# Density and lattice parameter a of crystals of space group R32 that contain selenium

I ran PET-MAD-S 1.6 calculations in UPET on 7 crystals of space group R32 that contain selenium to get their density and lattice parameter a. The table gives the results. I did not calculate the mean atomic mass. It comes from the chemical formula alone.

```
crystal,density (g/cm³),mean atomic mass (u),a (Å)
GaInSe3,5.926,84.29,6.730
In4Se3S3,5.489,79.24,6.759
CsLiNb2Se6,5.225,79.95,7.070
AlInSe3,5.444,75.74,6.679
Ni3Se2,7.450,66.80,5.970
RbLiNb2Se6,5.020,75.20,7.032
NaLiNb2Se6,4.885,68.96,6.926
```

The largest lattice parameter a here belongs to CsLiNb2Se6, at 7.070 Å. At the other end is Ni3Se2, with 5.970 Å. As a rule, a higher density goes with a smaller lattice parameter a in this table.

Compare CsLiNb2Se6 with NaLiNb2Se6: the first has the higher density (5.225 g/cm³ against 4.885 g/cm³) and still the larger lattice parameter a (7.070 Å against 6.926 Å). I get a mean lattice parameter a of 7.009 Å for the 3 crystals that contain niobium and 6.535 Å for the remaining ones.